## Computed volume per atom, minimum direct gap and density for crystals of space group R3m that contain selenium

Listed below are 11 crystals of space group R3m that contain selenium together with their volume per atom, minimum direct gap and density, as calculated with PBE+D3(BJ) using Quantum ESPRESSO 7.5.

| crystal | volume per atom (Å³) | minimum direct gap (eV) | density (g/cm³) |
|---|---|---|---|
| BiSbTeSe2 | 28.811 | 0.343 | 7.1 |
| Bi2Te2Se | 31.639 | 0.369 | 7.9 |
| InSbSe3 | 25.686 | 0.525 | 6.1 |
| BiSb3Te4Se2 | 30.012 | 0.183 | 6.9 |
| Ga4Se3S | 23.555 | 0.919 | 4.8 |
| ZnCdSe2 | 25.388 | 0.687 | 5.5 |
| Cd2TeSe | 31.241 | 0.213 | 5.7 |
| InBi3Se3S3 | 25.966 | 0.456 | 6.9 |
| Bi2Sb2Se3S3 | 25.839 | 0.308 | 6.4 |
| InBi2SbSe6 | 26.844 | 0.318 | 7.0 |
| GaInTeSe | 29.380 | 0.291 | 5.5 |

In general, a larger volume per atom goes with a smaller minimum direct gap, although the trend is not strict. The trend does not hold for Bi2Te2Se and Bi2Sb2Se3S3. Although the volume per atom of Bi2Te2Se is larger, at 31.639 Å³ compared with 25.839 Å³, its minimum direct gap is larger: 0.369 eV against 0.308 eV. The minimum direct gap ranges from 0.183 eV for BiSb3Te4Se2 to 0.919 eV for Ga4Se3S. A mean minimum direct gap of 0.280 eV is found for the 5 crystals that contain tellurium, compared with 0.535 eV for the rest.